**Computed density of states near the Fermi level and mean nearest-neighbour distance across films that contain titanium**

The following table gives density of states near the Fermi level and mean nearest-neighbour distance for each of 11 films that contain titanium, as calculated at the PBE level in GPAW.

| crystal | crystal structure | film | DOS within 0.2 eV of the Fermi level (states/eV per atom) | mean nearest-neighbour distance (Å) |
|---|---|---|---|---|
| Ti2SiC(100) | Pmn2_1 | 8.9 Å | 0.44 | 2.12 |
| HfTiSiC(010) | Pmc2_1 | 14.4 Å | 0.44 | 2.25 |
| TiRuSi(001) | Pnma | 7.2 Å | 1.07 | 2.44 |
| TiVSi4(010) | P2_1/m | 7.1 Å | 0.55 | 2.45 |
| TiSi2(110) | Cmcm | 10.3 Å | 0.46 | 2.48 |
| TiAl4Cu(100) | P4/nmm | 4.0 Å | 0.76 | 2.53 |
| TiInAs2(11-20) | P3m1 | 8.4 Å | 0.64 | 2.58 |
| ZrTi2Si3(010) | – | 13 Å, Zr at the surface | 0.66 | 2.64 |
| TiPt(100) | Pmma | 9.3 Å | 1.25 | 2.68 |
| TiW5(010) | Cmmm | 20.2 Å | 0.59 | 2.71 |
| TiAg(100) | P4/nmm | 5.8 Å | 1.13 | 2.77 |

The mean nearest-neighbour distance and the density of states near the Fermi level tend to rise together: a larger mean nearest-neighbour distance usually comes with a higher density of states near the Fermi level. Against this trend, TiW5(010) has a larger mean nearest-neighbour distance than TiRuSi(001) (2.71 Å versus 2.44 Å), and still the density of states near the Fermi level of TiW5(010) is lower: 0.59 states/eV per atom against 1.07 states/eV per atom. If the table is split into the 6 crystals that contain silicon and the remainder, the mean density of states near the Fermi level is 0.60 states/eV per atom in the first group and 0.87 states/eV per atom in the second. The mean nearest-neighbour distance is almost equal for TiRuSi(001) (2.44 Å) and TiVSi4(010) (2.45 Å), whereas the density of states near the Fermi level is 1.07 states/eV per atom for the former and 0.55 states/eV per atom for the latter.